For 10 crystals of space group C2/c, the table gives the mean nearest-neighbour distance and density. These values come from calculations with CHGNet 0.3.0+D3(BJ), carried out in the chgnet package. The mean atomic mass is not a calculated result. It follows directly from the formula.

| crystal | mean nearest-neighbour distance (Å) | density (g/cm³) | mean atomic mass (u) |
|---|---|---|---|
| LuNbO4 | 1.965 | 7.741 | 55 |
| PbF4 | 2.126 | 7.220 | 57 |
| SnF4 | 2.053 | 5.613 | 39 |
| CdSe2O5 | 1.791 | 4.989 | 44 |
| GeO2 | 1.745 | 3.918 | 35 |
| GeF4 | 1.713 | 3.232 | 30 |
| CO2 | 1.384 | 3.097 | 15 |
| SiO2 | 1.618 | 2.346 | 20 |
| SiF4 | 1.589 | 2.317 | 21 |
| CF4 | 1.344 | 2.234 | 18 |

If we compare the mean nearest-neighbour distance with the mean atomic mass, we find that the two rise together for the most part. One exception is SnF4 compared with LuNbO4. Although the mean nearest-neighbour distance of SnF4 is larger, at 2.053 Å against 1.965 Å, its mean atomic mass of 39 u is lower than the 55 u of LuNbO4.

Consider the series CO2 1.384 Å, SiO2 1.618 Å, GeO2 1.745 Å. Only one element changes, moving down its group, and each step brings a larger value of the mean nearest-neighbour distance. Of all the crystals listed, PbF4 has the largest mean nearest-neighbour distance (2.126 Å) and CF4 the smallest (1.344 Å).